**Calculated gap between filled and empty levels and maximum atomic spin moment for point defects in crystals that contain oxygen**

This section looks at 14 point defects in crystals that contain oxygen. For each of them, the gap between filled and empty levels and maximum atomic spin moment were calculated with r2SCAN, using GPAW. The crystal structures used here had been relaxed beforehand with a different method, PBE.

| crystal | crystal structure | defect | gap between filled and empty levels (eV) | max. spin moment of an atom (μB) |
|---|---|---|---|---|
| LaScNb2O8 | I-4 | O interstitial, cell of 25 atoms | 0.000 | 0.568 |
| NiCO3 | R-3c | Ni vacancy, cell of 29 atoms | 0.000 | 1.762 |
| MgZn7O8 | Pm | 14.3% Cu | 0.000 | 0.632 |
| MgGa4CdO8 | F-43m | Cd-on-Ga antisite, cell of 28 atoms | 0.000 | 0.115 |
| SiO2 | P3_221 | 16.7% Al | 0.000 | 0.153 |
| ZrHfTi2O8 | Cmm2 | Ti vacancy (site 1 of 2), cell of 23 atoms | 0.000 | 0.402 |
| NaLiTaNbO6 | C2 | Cu interstitial, cell of 31 atoms | 0.000 | 0.303 |
| HfTiPb2O6 | Pmm2 | 8.33% Cl | 0.019 | 0.701 |
| MgZnW2O8 | P2 | W vacancy (site 1 of 2), cell of 23 atoms | 0.078 | 0.714 |
| V2O5 | Pnma | O vacancy (site 1 of 4), cell of 27 atoms | 0.280 | 0.811 |
| CaMnO3 | Pnma | 8.33% N | 0.331 | 2.810 |
| LaYO3 | Cm | H interstitial, cell of 31 atoms | 0.444 | 0.046 |
| Si2GeO6 | C2 | Bi-doped, cell of 36 atoms | 0.897 | 0.135 |
| Y2O3 | R-3c | H interstitial, cell of 31 atoms | 2.026 | 0.188 |

In this table, there is no clear relation between the maximum atomic spin moment and the gap between filled and empty levels. CaMnO3 with 8.33% N has the largest maximum atomic spin moment in the table (2.810 μB), while the smallest maximum atomic spin moment belongs to the H interstitial in LaYO3 (0.046 μB).